We calculate the densities of 16 crystals of two elements. We use PBE+D3 and run the calculations in VASP 6.6.1. The table below shows the results. The column of mean atomic mass needs no calculation. The formula determines it.

| crystal | structure | mean atomic mass (u) | density (g/cm³) |
|---|---|---|---|
| AlCl | rock salt | 31.2 | 1.7 |
| GaN | wurtzite | 41.9 | 6.0 |
| RbCl | CsCl type | 60.5 | 3.2 |
| GaAs | wurtzite | 72.3 | 5.2 |
| GaAs | zinc blende | 72.3 | 5.2 |
| TaS2 | CdI2 type | 81.7 | 7.0 |
| TaS2 | P6_3/mmc | 81.7 | 7.1 |
| MoSe2 | P6_3/mmc | 84.6 | 6.9 |
| InAs | zinc blende | 94.9 | 5.4 |
| HfC | rock salt | 95.3 | 12.8 |
| GaSb | zinc blende | 95.7 | 5.4 |
| TaN | NiAs type | 97.5 | 15.1 |
| InTe | rock salt | 121.2 | 6.6 |
| HoSe | rock salt | 122.0 | 8.4 |
| HgSe | zinc blende | 139.8 | 7.9 |
| PbTe | rock salt | 167.4 | 8.0 |

Crystals with a higher density mostly have a higher mean atomic mass as well. GaSb has a density of 5.4 g/cm³ and a mean atomic mass of 95.7 u. TaS2 (CdI2 type) has a higher density, 7.0 g/cm³. Its mean atomic mass, 81.7 u, is nonetheless lower. This pair goes against the trend. Compare the volumes per atom: 29.4 Å³ for GaSb and 19.3 Å³ for TaS2 (CdI2 type). The extra room in GaSb more than offsets its heavier atoms. That is why GaSb is the less dense crystal. We see the same break with TaS2 (P6_3/mmc) and InTe. For TaS2 (P6_3/mmc), the density is 7.1 g/cm³ and the mean atomic mass is 81.7 u. For InTe, the density is 6.6 g/cm³ and the mean atomic mass is 121.2 u. So TaS2 (P6_3/mmc) has the higher density, yet its mean atomic mass is lower. Why is InTe less dense than TaS2 (P6_3/mmc) when its atoms are heavier? The volume per atom of InTe is 30.4 Å³, while that of TaS2 (P6_3/mmc) is 19.2 Å³. Since density is mass divided by volume per atom, this larger volume outweighs the larger mass. At the top of the density scale stands TaN, with 15.1 g/cm³. At the bottom stands AlCl, with 1.7 g/cm³. Group the crystals. Those that contain tantalum (3 of them) average 9.7 g/cm³ in density. The remaining ones average 6.4 g/cm³.